Below are 7 point defects in crystals that contain tellurium with their maximum gap near the Fermi level and distance to the site's neighbours. The values come from HSE06 calculations in the unnamed code.

```
crystal	crystal structure	defect	max. gap near the Fermi level (eV)	mean distance to neighbours (Å)
Sc6TeO12	R-3	Pb-doped, cell of 38 atoms	2.1	2.2969
ZnTe	zinc blende	6.25% Cd	2.1	2.8051
InGeTe3	–	4.17% P, sheet	1.5	2.2980
MgHgTe2	I-42d	25% Ag	1.2	2.7730
MgHg3Te4	I-42m	Cd-doped, cell of 32 atoms	0.8	2.8396
AuSbTe	C2/c	P-doped, cell of 36 atoms	0.6	3.0550
In3CuAs2Te2	P-4m2	Hg-doped, cell of 32 atoms	0.3	2.8221
```

Crystals with a larger maximum gap near the Fermi level mostly have a smaller distance to the site's neighbours. ZnTe with 6.25% Cd and InGeTe3 with 4.17% P go against this: ZnTe with 6.25% Cd has the larger maximum gap near the Fermi level (2.1 eV against 1.5 eV), yet its distance to the site's neighbours is larger (2.8051 Å against 2.2980 Å). At 3.0550 Å, the distance to the site's neighbours of P-doped AuSbTe is the largest in the table. That of Pb-doped Sc6TeO12, 2.2969 Å, is the smallest.